The following table gives calculated values for 14 crystals that contain nickel: the Debye temperature and maximum zone-centre phonon frequency without LO shift, obtained with EAM in LAMMPS.

\begin{tabular}{lrrr}
\hline
crystal & structure & elastic Debye temperature (K) & max. phonon at Γ, no LO shift (cm⁻¹) \\
\hline
Al8CoNi7 & Pmmm & 504 & 395.6 \\
Co3NiCu4 & C2 & 398 & 301.4 \\
Co4NiCu5 & Cm & 388 & 294.1 \\
FeCoNiPt & Pmm2 & 293 & 291.5 \\
FeCoNiPd & Pmm2 & 334 & 290.9 \\
FeNi2Pt & P2/m & 313 & 286.6 \\
FeNi5Pt2 & P4/mmm & 325 & 284.5 \\
NiCu2Pt & Pmm2 & 304 & 280.4 \\
FeCoNiPt & Pmmm & 298 & 277.8 \\
Fe2NiPt & Cmmm & 289 & 269.8 \\
CoNiPd2 & Pmmm & 330 & 256.5 \\
CoNi2Pt3 & C2/m & 276 & 253.8 \\
CoNi2Pd3 & Amm2 & 302 & 242.2 \\
NiAg3 & Pmm2 & 252 & 191.0 \\
\hline
\end{tabular}

With 504 K, the Debye temperature of Al8CoNi7 is the highest in the table. The Debye temperature of NiAg3, 252 K, is the lowest. On the whole, the maximum zone-centre phonon frequency without LO shift and the Debye temperature rise together: where the maximum zone-centre phonon frequency without LO shift is higher, the Debye temperature is mostly higher too.

Compare FeCoNiPt (Pmm2) with CoNiPd2: the maximum zone-centre phonon frequency without LO shift is higher for FeCoNiPt (Pmm2) (291.5 cm⁻¹) than for CoNiPd2 (256.5 cm⁻¹), while the Debye temperature of FeCoNiPt (Pmm2) (293 K) is lower than that of CoNiPd2 (330 K). This is an exception to the tendency. The 7 crystals that contain platinum have a mean Debye temperature of 300 K. For the others, the mean is 358 K.